Change in volume per atom and substitution energy of iodine-doped crystals

Each of the 14 iodine-doped crystals in this table has its change in volume per atom and substitution energy from a SevenNet-0 calculation run in SevenNet.

```
crystal    crystal structure                                                             defect  change in volume (%)  substitution energy (eV)
Cd3TeSeS                P3m1                                          I-doped, cell of 24 atoms                 0.468                     -0.33
MgCdTe2                P-4m2                                          I-doped, cell of 32 atoms                 0.488                     -0.16
MgZn5Te6                  Cm                                          I-doped, cell of 24 atoms                 0.555                     -0.22
AgBiTe2                 R-3m                                          I-doped, cell of 28 atoms                 0.898                     -0.29
Mo3Te4                   R-3                                          I-doped, cell of 28 atoms                 1.011                     -0.23
ZnCdSe2                 P3m1                                          I-doped, cell of 36 atoms                 1.438                      0.25
SnPb4Se5                R-3m                                          I-doped, cell of 40 atoms                 1.622                     -0.03
CdS                   P6_3mc                                          I-doped, cell of 48 atoms                 1.684                      0.13
NbPbS2              P6_3/mmc                                          I-doped, cell of 32 atoms                 1.903                      1.11
MgZn4Se4S                R3m                                          I-doped, cell of 30 atoms                 1.942                      0.63
Pb2SeS                  R-3m                                          I-doped, cell of 28 atoms                 2.442                     -0.10
Li2Se           antifluorite                                          I-doped, cell of 48 atoms                 3.070                      0.56
Zn5Se2S3                 R3m                                          I-doped, cell of 30 atoms                 3.218                      0.84
Se                    P3_121  I-doped, −1% biaxial strain in the (0001) plane, cell of 27 atoms                 3.490                     -0.03
```

As a rule, though not without exceptions, the substitution energy is higher where the change in volume per atom is larger. I-doped Se and I-doped NbPbS2 do not fit the pattern. The change in volume per atom of I-doped Se, 3.490 %, is larger than that of I-doped NbPbS2, 1.903 %, but its substitution energy is lower: -0.03 eV versus 1.11 eV. A mean change in volume per atom of 0.684 % for the 5 crystals that contain tellurium stands against 2.312 % for all the others. The largest change in volume per atom in the table belongs to I-doped Se, at 3.490 %, and the smallest change in volume per atom to I-doped Cd3TeSeS, at 0.468 %. The energies given are those of neutral defects, where atoms are exchanged with the pure elements.